## The mean nearest-neighbour distance, minimum direct gap and minimum optical phonon frequency of crystals that contain scandium from calculations

The table lists the mean nearest-neighbour distance, minimum direct gap and minimum optical phonon frequency of 16 crystals that contain scandium. We calculate all values with PBEsol in the unnamed code.

```json
[
  {"crystal": "Sr2ScNbO6 (C2/c)", "mean nearest-neighbour distance (Å)": 2.113, "minimum direct gap (eV)": 3.06, "min. optical phonon at Γ (cm⁻¹)": -62},
  {"crystal": "ScGaO3 (Cm)", "mean nearest-neighbour distance (Å)": 1.920, "minimum direct gap (eV)": 2.91, "min. optical phonon at Γ (cm⁻¹)": 63},
  {"crystal": "Ba3Sc2O6 (I4/mmm)", "mean nearest-neighbour distance (Å)": 2.195, "minimum direct gap (eV)": 2.08, "min. optical phonon at Γ (cm⁻¹)": 68},
  {"crystal": "Sc2SiGeO7 (Cm)", "mean nearest-neighbour distance (Å)": 1.752, "minimum direct gap (eV)": 4.65, "min. optical phonon at Γ (cm⁻¹)": 109},
  {"crystal": "ScTaO4 (P2_1)", "mean nearest-neighbour distance (Å)": 2.009, "minimum direct gap (eV)": 3.21, "min. optical phonon at Γ (cm⁻¹)": 121},
  {"crystal": "Sc2In2BN5 (Cm)", "mean nearest-neighbour distance (Å)": 1.925, "minimum direct gap (eV)": 0.76, "min. optical phonon at Γ (cm⁻¹)": -314},
  {"crystal": "Sc2SeS2 (I-4m2)", "mean nearest-neighbour distance (Å)": 2.499, "minimum direct gap (eV)": 0.51, "min. optical phonon at Γ (cm⁻¹)": 34},
  {"crystal": "Ba2ScAl3O8 (P3)", "mean nearest-neighbour distance (Å)": 1.919, "minimum direct gap (eV)": 3.90, "min. optical phonon at Γ (cm⁻¹)": -66},
  {"crystal": "ScTa3O9 (Pnma)", "mean nearest-neighbour distance (Å)": 1.978, "minimum direct gap (eV)": 2.72, "min. optical phonon at Γ (cm⁻¹)": 41},
  {"crystal": "LuScAl2O6 (P-3m1)", "mean nearest-neighbour distance (Å)": 1.919, "minimum direct gap (eV)": 4.09, "min. optical phonon at Γ (cm⁻¹)": 103},
  {"crystal": "Sc6GaN7 (C2/m)", "mean nearest-neighbour distance (Å)": 2.204, "minimum direct gap (eV)": 0.77, "min. optical phonon at Γ (cm⁻¹)": 106},
  {"crystal": "Sc5GaN6 (P-3m1)", "mean nearest-neighbour distance (Å)": 2.208, "minimum direct gap (eV)": 1.16, "min. optical phonon at Γ (cm⁻¹)": 94},
  {"crystal": "LuScTa2O8 (I-4m2)", "mean nearest-neighbour distance (Å)": 1.894, "minimum direct gap (eV)": 3.99, "min. optical phonon at Γ (cm⁻¹)": -31},
  {"crystal": "ScGa2B3N6 (Cm)", "mean nearest-neighbour distance (Å)": 1.664, "minimum direct gap (eV)": 2.72, "min. optical phonon at Γ (cm⁻¹)": 77},
  {"crystal": "La2ScAlO6 (P-6m2)", "mean nearest-neighbour distance (Å)": 2.041, "minimum direct gap (eV)": 3.37, "min. optical phonon at Γ (cm⁻¹)": -29},
  {"crystal": "BaSc2ZrO6 (P4/mmm)", "mean nearest-neighbour distance (Å)": 2.131, "minimum direct gap (eV)": 1.35, "min. optical phonon at Γ (cm⁻¹)": -292}
]
```

The mean nearest-neighbour distance ranges from 1.664 Å for ScGa2B3N6 up to 2.499 Å for Sc2SeS2. The mean nearest-neighbour distance and the minimum direct gap mostly move in opposite directions: a larger mean nearest-neighbour distance usually comes with a smaller minimum direct gap.

The trend breaks for La2ScAlO6 and ScGa2B3N6. Although the mean nearest-neighbour distance of La2ScAlO6 is larger (2.041 Å, compared with 1.664 Å for ScGa2B3N6), the minimum direct gap of La2ScAlO6 is larger (3.37 eV, compared with 2.72 eV). The same happens with Sr2ScNbO6 and Sc2In2BN5. Sr2ScNbO6 has the larger mean nearest-neighbour distance, at 2.113 Å compared with 1.925 Å for Sc2In2BN5, but its minimum direct gap is larger, at 3.06 eV against 0.76 eV. The mean nearest-neighbour distance is almost the same for ScGaO3 (1.920 Å) and Sc2In2BN5 (1.925 Å). Their minimum direct gaps, 2.91 eV and 0.76 eV, are clearly different. We list imaginary phonon frequencies as negative numbers in the table. Whenever one appears, the structure is not stable in the form we give it.